Below you'll find density and mean nearest-neighbour distance for 17 crystals of space group P-6m2 that contain carbon. These are calculated values. I used VASP with PBEsol. The mean atomic mass follows from the formula alone. The calculations don't give it.

```
crystal     density (g/cm³)  mean nearest-neighbour distance (Å)  mean atomic mass (u)
Cr2CN                  6.80                                 2.00                  32.5
AlAg2BC2               6.47                                 2.10                  46.3
Si5C                   2.56                                 2.12                  25.4
Cr4GaInC2              7.54                                 2.15                  52.1
Li6CS                  1.49                                 2.15                  10.7
Li6SeC                 2.12                                 2.18                  16.6
Nb4VC2N3               7.75                                 2.18                  48.9
MgSc2C2                2.99                                 2.18                  27.6
Ti3TaNb2C6             7.07                                 2.18                  48.5
ZrW4C5                13.67                                 2.19                  88.7
Ti4AlGaC2              4.80                                 2.28                  39.0
Ta6AlSiC4             12.78                                 2.28                  99.1
TiNbAlC                5.37                                 2.30                  44.9
Hf3TiAl2C2             8.78                                 2.39                  82.7
CdGeAs4C2              6.42                                 2.44                  63.6
Na6SeC                 2.12                                 2.66                  28.6
K6SeC                  1.96                                 3.14                  40.7
```

The density ranges from 1.49 g/cm³ for Li6CS to 13.67 g/cm³ for ZrW4C5. If you sort by density, the mean atomic mass mostly rises along with it. A higher density tends to mean a higher mean atomic mass. K6SeC and MgSc2C2 are a counterexample. With 2.99 g/cm³ against 1.96 g/cm³, MgSc2C2 has the higher density. But its mean atomic mass is lower: 27.6 u, against 40.7 u for K6SeC. K6SeC comes out less dense than MgSc2C2. Its atoms are heavier, but its volume per atom is larger: 34.5 Å³ against 15.4 Å³. That is the whole reason. Likewise for Cr2CN and TiNbAlC. For Cr2CN the density is 6.80 g/cm³, for TiNbAlC it is 5.37 g/cm³. So Cr2CN has the higher density. But the mean atomic mass of Cr2CN (32.5 u) is lower than that of TiNbAlC (44.9 u). Volume per atom explains why TiNbAlC is the less dense one. It is 13.9 Å³ for TiNbAlC and 7.9 Å³ for Cr2CN. This outweighs the heavier atoms of TiNbAlC. Of these crystals, 3 contain selenium. Their mean density is 2.07 g/cm³, against 6.75 g/cm³ for the rest.